Table of density of states near the Fermi level and work function for films with (110) faces

Listed in this table are 12 films with (110) faces, together with their density of states near the Fermi level and work function. All values were calculated with PBEsol using VASP 6.6.1. These calculations start from structures that had been relaxed with PBE.

```
crystal	crystal structure	film	DOS within 0.2 eV of the Fermi level (states/eV per atom)	work function (eV)
Ni2AuIr(110)	Pmmm	8.7 Å	1.5	5.4
AlCo(110)	CsCl type	12.1 Å	0.5	4.9
CoSi2(110)	fluorite	11.4 Å	0.5	4.9
TiRu(110)	CsCl type	8.7 Å	0.7	4.7
TaAlNiRu(110)	P4mm	6.4 Å	0.8	4.6
Zn2NiCu(110)	P4/mmm	7.7 Å	0.4	4.6
W2Si2GeC(110)	–	9 Å, C at the surface	0.6	4.4
Ti2AlCu(110)	Pmmm	9.3 Å	1.2	4.4
TiAl(110)	P4/mmm	12.0 Å	0.9	4.1
HfPdBi(110)	I4mm	14.3 Å	0.7	4.0
Li2HfAg3(110)	–	13 Å, Hf at the surface	0.5	3.9
Ti2Ag(110)	I4/mmm	10.4 Å	1.5	3.9
```

The mean density of states near the Fermi level is 1.1 states/eV per atom for the 4 crystals that contain titanium, as against 0.7 states/eV per atom for the rest of the table. For the crystals listed, knowledge of the work function gives little indication of the density of states near the Fermi level.